This table contains calculated values of the densities of states at the Fermi level for 7 crystals of the WC type. The calculations were made with PBEsol in FLEUR MaX-R8.1. The crystal structures were relaxed with LDA before these calculations. The mean atomic mass column follows directly from the formula, not from the calculations.

<table>
<tr><th>crystal</th><th>mean atomic mass (u)</th><th>DOS at the Fermi level (states/eV per atom)</th></tr>
<tr><td>AgAu</td><td>152</td><td>0.3</td></tr>
<tr><td>AgPd</td><td>107</td><td>0.5</td></tr>
<tr><td>ZnNi</td><td>62</td><td>0.7</td></tr>
<tr><td>NiCu</td><td>61</td><td>0.7</td></tr>
<tr><td>CdNi</td><td>86</td><td>0.8</td></tr>
<tr><td>NiAg</td><td>83</td><td>0.9</td></tr>
<tr><td>NiPt</td><td>127</td><td>1.7</td></tr>
</table>

The density of states at the Fermi level and the mean atomic mass do not appear to be related in any clear way here. NiPt has the highest density of states at the Fermi level of the table, 1.7 states/eV per atom, and AgAu the lowest, 0.3 states/eV per atom. The 3 crystals that contain silver have a mean density of states at the Fermi level of 0.6 states/eV per atom, the others one of 1.0 states/eV per atom.